For 11 crystals of three elements, the table gives the volume per atom and net spin moment per atom as calculated with PBEsol in the unnamed plane-wave code.

| crystal | volume per atom (Å³) | net moment per atom (μB) |
|---|---|---|
| Ni3SeO6 (R3) | 9.6 | 0.594 |
| Fe8Co3Ni (Pm-3m) | 13.0 | 2.241 |
| Fe2Ni2N (P4/mmm) | 10.1 | 1.177 |
| Co3Ni2Pt (I4_1/amd) | 11.3 | 1.136 |
| HfVS4 (P2_1/c) | 18.6 | 0.166 |
| Co2Ni5Pt (I4/mmm) | 11.1 | 0.894 |
| Fe4CoPt5 (P4/mmm) | 13.3 | 1.512 |
| Gd2Ti2O7 (Fd-3m) | 11.8 | 1.273 |
| NiCu2Ru (I4/mmm) | 11.8 | 0.449 |
| Fe4C3O (R-3m) | 8.0 | 0.368 |
| Nb4MnS8 (P6_3/mmc) | 17.1 | 0.255 |

In this table, volume per atom and net spin moment per atom show no clear relation.